We calculate basal-plane product of resistivity and mean free path, Fermi velocity, basal-plane Drude plasma energy and density of states near the Fermi level for 6 crystals of two elements with PBEsol, running FLEUR MaX-R8.1, and list the results below. We take structures that were relaxed beforehand with r2SCAN, not with the method of these calculations.

| crystal | structure | basal-plane product of resistivity and mean free path (×10⁻¹⁶ Ω m²) | mean Fermi velocity (×10⁵ m/s) | basal-plane Drude plasma energy (eV) | DOS within 0.2 eV of the Fermi level (states/eV per atom) |
|---|---|---|---|---|---|
| PdPt | P4/mmm | 4.0 | 3.252 | 7.8 | 1.91 |
| PtRu | WC type | 5.2 | 3.559 | 6.8 | 1.39 |
| RhRu | WC type | 4.7 | 4.573 | 7.8 | 1.10 |
| IrRu | WC type | 5.1 | 5.489 | 8.1 | 0.89 |
| AgPd | WC type | 7.9 | 6.555 | 6.5 | 0.49 |
| CuAg | WC type | 7.7 | 10.971 | 8.5 | 0.31 |

- AgPd has the largest basal-plane product of resistivity and mean free path in the table, at 7.9 ×10⁻¹⁶ Ω m², and PdPt the smallest, at 4.0 ×10⁻¹⁶ Ω m².
- The basal-plane product of resistivity and mean free path and the density of states near the Fermi level tend to move in opposite directions: a larger basal-plane product of resistivity and mean free path usually comes with a lower density of states near the Fermi level.
- PtRu and RhRu do not fit the tendency. With the larger basal-plane product of resistivity and mean free path (5.2 ×10⁻¹⁶ Ω m² against 4.7 ×10⁻¹⁶ Ω m²), PtRu still has the higher density of states near the Fermi level (1.39 states/eV per atom against 1.10 states/eV per atom).
- The 3 crystals that contain ruthenium have a mean basal-plane product of resistivity and mean free path of 5.0 ×10⁻¹⁶ Ω m². The others average 6.5 ×10⁻¹⁶ Ω m².